## A table of density and mean nearest-neighbour distance for crystals that contain cobalt

I ran PBEsol calculations in VASP for 11 crystals that contain cobalt, and the table below gives the density and mean nearest-neighbour distance that came out of them. The column with the mean atomic mass needs no calculation, as it is fixed by the formula.

| crystal | density (g/cm³) | mean nearest-neighbour distance (Å) | mean atomic mass (u) |
|---|---|---|---|
| FeCo3Pt2 (P3m1) | 13.87 | 2.50 | 103.80 |
| Co7Rh3 (P3m1) | 10.39 | 2.47 | 72.13 |
| Co2Cu2Ag (R-3m) | 9.65 | 2.48 | 70.57 |
| CoSe (NiAs type) | 8.21 | 2.42 | 68.95 |
| Fe2CoRh (P4/mmm) | 9.49 | 2.47 | 68.38 |
| Al3Co2Ir (P-3m1) | 8.96 | 2.46 | 65.17 |
| Co2PtRuSi8 (Pmmm) | 6.39 | 2.33 | 53.22 |
| MnCoS (P-43m) | 6.09 | 2.30 | 48.64 |
| MnFeCo2P2 (Pmn2_1) | 7.55 | 2.19 | 48.43 |
| Co2PdRuSi8 (Pmmm) | 5.52 | 2.32 | 45.84 |
| NaLiCo2O4 (C2/m) | 5.08 | 1.97 | 26.47 |

The mean atomic mass and the mean nearest-neighbour distance broadly go together here, so that a higher mean atomic mass usually comes with a larger mean nearest-neighbour distance. Not every pair fits, though. Co7Rh3 has a mean atomic mass of 72.13 u and Co2Cu2Ag one of 70.57 u, so Co7Rh3 is the one with the higher mean atomic mass, and still its mean nearest-neighbour distance of 2.47 Å is smaller than the 2.48 Å of Co2Cu2Ag. No crystal in the table has a mean nearest-neighbour distance above that of FeCo3Pt2, which is 2.50 Å, or below that of NaLiCo2O4, which is 1.97 Å.